# Results: elastic constant C12, elastic constant C13 and formation energy of crystals that contain arsenic

All 17 crystals that contain arsenic in the table were calculated in SevenNet with SevenNet-0, and the elastic constant C12, elastic constant C13 and formation energy given are the resulting values.

```
crystal           C12 (GPa)  C13 (GPa)  formation energy (eV/atom)
B6Sb5As (P3m1)         89.3         79                      0.2882
KMg4AsO3 (P-6m2)       65.0         19                     -1.6879
Ga6AsP5 (R3)           53.0         47                     -0.4148
AlGa2AsP2 (P3m1)       52.7         49                     -0.4757
Al5As4P (I-4)          51.5         58                     -0.5264
CaYAsS (P4/mmm)        51.2         27                     -1.7746
Al4SbAs2P (P3m1)       48.2         41                     -0.4199
Ga2AsP (R3m)           46.8         43                     -0.3804
In3SbAsN (P3m1)        46.8         38                      0.1501
Al6Sb5As (P3m1)        38.3         37                     -0.2232
AlGa4SbAs4 (R3m)       38.0         34                     -0.3236
TiGaInAs3 (P3m1)       37.5         34                     -0.3014
AlInSbAs (P3m1)        36.9         35                     -0.2198
Cd2AsCl (P3m1)         35.9         13                     -0.4461
In2BAs2P (I-4m2)       35.8         49                      0.0332
BaFe2AsP (I4mm)        33.2         46                     -0.7482
GaIn6As7 (R3m)         31.5         28                     -0.2356
```

Set against each other, the formation energy and the elastic constant C13 of these crystals show no clear connection. The formation energy ranges from -1.7746 eV/atom for CaYAsS up to 0.2882 eV/atom for B6Sb5As.